# Crystals that contain ruthenium: volume per atom and maximum zone-centre phonon frequency without LO shift

This table covers 7 crystals that contain ruthenium. Its columns hold the volume per atom and maximum zone-centre phonon frequency without LO shift, which we obtain from LDA calculations in the unnamed code.

```
crystal                volume per atom (Å³)  max. phonon at Γ, no LO shift (cm⁻¹)
RuO2 (rutile)                         10.04                                 742.0
Y2MnRuO6 (Fm-3m)                      10.69                                 829.6
La2AlRuO6 (Fm-3m)                     11.06                                 841.6
SrRu2O6 (P-31m)                       12.93                                 671.6
NiRuSi (half-Heusler)                 13.22                                 296.1
CeRu4P12 (Im-3)                       14.89                                 437.6
LaRu4P12 (Im-3)                       15.00                                 437.2
```

On the whole, the crystals with the higher maximum zone-centre phonon frequency without LO shift have the smaller volume per atom. The tendency fails for La2AlRuO6 against RuO2: the maximum zone-centre phonon frequency without LO shift of La2AlRuO6 is higher (841.6 cm⁻¹ versus 742.0 cm⁻¹), and still its volume per atom is larger (11.06 Å³ versus 10.04 Å³). LaRu4P12 has the largest volume per atom in the table, 15.00 Å³, and RuO2 has the smallest volume per atom, 10.04 Å³. As a rule, LDA slightly underestimates volumes, which makes the densities slightly too high.